Calculated densities of states near the Fermi level of crystals of four elements

In a series of PySCF calculations with PBEsol, the densities of states near the Fermi level were determined for 11 crystals of four elements, and the table summarizes the outcome. As a preliminary step, the crystal structures had been relaxed with r2SCAN, and these structures were then used unchanged. The mean atomic mass is included for comparison. It follows from the formula and is not an outcome of the calculations.

```
crystal      structure  mean atomic mass (u)  DOS within 0.2 eV of the Fermi level (states/eV per atom)
LaTiTeO2        P4/mmm                  69.3                                                       0.39
Cs2GaTlCl6      P4/mmm                  75.3                                                       0.17
Cd3BiSbAs2       P-6m2                 116.8                                                       0.24
GaInSbAs          P3m1                  95.3                                                       0.12
ZrSi3Ge3C         P3m1                  50.7                                                       0.08
Cs2InTlCl6      P4/mmm                  79.8                                                       0.15
AlAuTeSe          P4mm                 107.6                                                       0.24
Hg3SnTe2S2      P4/mmm                 130.0                                                       0.39
Ba2NbRuO6       P4/mmm                  56.5                                                       0.33
Al4Ir2Ru2Mo       P3m1                  87.8                                                       0.72
ZrRuPb2O6        Fm-3m                  70.3                                                       0.57
```

In the present set, the mean atomic mass varies without any clear dependence on the density of states near the Fermi level.

It should be kept in mind that such calculations cannot tell whether each of these crystals can be made, and several are known only on paper.